Here are 16 cadmium-doped crystals, with their maximum gap near the Fermi level and substitution energy as calculated with PBEsol using Quantum ESPRESSO.

| crystal | crystal structure | defect | max. gap near the Fermi level (eV) | substitution energy (eV) |
|---|---|---|---|---|
| AlGa4N5 | R3m | Cd-doped, cell of 40 atoms | 1.67 | 3.81 |
| Ga5InP6 | P3m1 | Cd-doped, cell of 36 atoms | 0.78 | 1.25 |
| Ga5In3N8 | P3m1 | Cd-doped, cell of 48 atoms | 0.21 | 3.18 |
| Ga2InN3 | P3m1 | Cd-doped, cell of 36 atoms | 0.40 | 1.91 |
| Ga3InN4 | P3m1 | Cd-doped, cell of 32 atoms | 0.57 | 3.48 |
| Zn3SeS2 | Imm2 | Cd-doped, cell of 30 atoms | 1.57 | 0.47 |
| MgH2O2 | – | Cd-doped, sheet, cell of 35 atoms | 2.93 | 3.79 |
| K2SnAs2S6 | P-3 | Cd-doped, cell of 33 atoms | 1.36 | 0.88 |
| AlGa2N3 | Immm | Cd-doped, cell of 30 atoms | 1.24 | 3.31 |
| MgZnSe2 | P3m1 | Cd-doped, cell of 36 atoms | 1.53 | 0.12 |
| LiAg3O2 | Ibam | Cd-doped, cell of 24 atoms | 0.37 | 2.46 |
| Al2GaInP4 | R3m | Cd-doped, cell of 32 atoms | 1.09 | 1.74 |
| TlPF6 | R-3m | Cd-doped, −1% biaxial strain in the (0001) plane, cell of 32 atoms | 2.64 | 2.19 |
| Sc2Ga2InN5 | R3m | Cd-doped, cell of 40 atoms | 1.52 | 2.82 |
| KInTe2 | I4/mcm | Cd-doped, cell of 32 atoms | 0.98 | 0.86 |
| LiZnN | half-Heusler | Cd-doped, cell of 48 atoms | 0.30 | 4.20 |

In this table, maximum gap near the Fermi level and substitution energy show no clear relation to each other. Cd-doped MgH2O2 tops the list for maximum gap near the Fermi level with 2.93 eV, while Cd-doped Ga5In3N8 comes last with 0.21 eV. Each defect is neutral, and its energy assumes that atoms are exchanged with the pure elements.